Calculations with MACE-MPA-0 in MACE gave the lattice parameter a and density listed here. The table holds 15 crystals of the Cu3Au type. Mean atomic mass comes from the formula alone. No calculation is needed.

```
crystal  mean atomic mass (u)  a (Å)  density (g/cm³)
GdTl3                  192.60   4.80            11.58
ZrHg3                  173.25   4.46            13.01
KPb3                   165.17   5.07             8.43
HfRh3                  121.81   3.95            13.08
TaMo3                  117.20   4.08            11.42
Ag3Sn                  110.58   4.28             9.38
Ni3Pb                   95.82   3.80            11.56
TaZn3                   94.27   3.93            10.29
CrRh3                   90.18   3.81            10.83
Fe3W                    87.84   3.60            12.55
InCu3                   76.36   3.86             8.80
LaSc3                   68.44   4.80             4.10
GaCu3                   65.09   3.70             8.53
Fe3Co                   56.62   3.61             7.99
AlCu3                   54.41   3.68             7.24
```

Lattice parameter a and mean atomic mass tend to go together. Where the lattice parameter a is larger, the mean atomic mass is usually higher too. Compare LaSc3 with Ni3Pb. LaSc3 has the larger lattice parameter a: 4.80 Å against 3.80 Å. Its mean atomic mass is lower, though: 68.44 u against 95.82 u. The same happens with GaCu3 and Fe3W. Here GaCu3 has a larger lattice parameter a of 3.70 Å, while Fe3W has 3.60 Å. Still, the mean atomic mass of GaCu3 is lower: 65.09 u, compared with 87.84 u for Fe3W. 3 crystals here contain copper. Their mean lattice parameter a is 3.75 Å. For the others, it is 4.18 Å.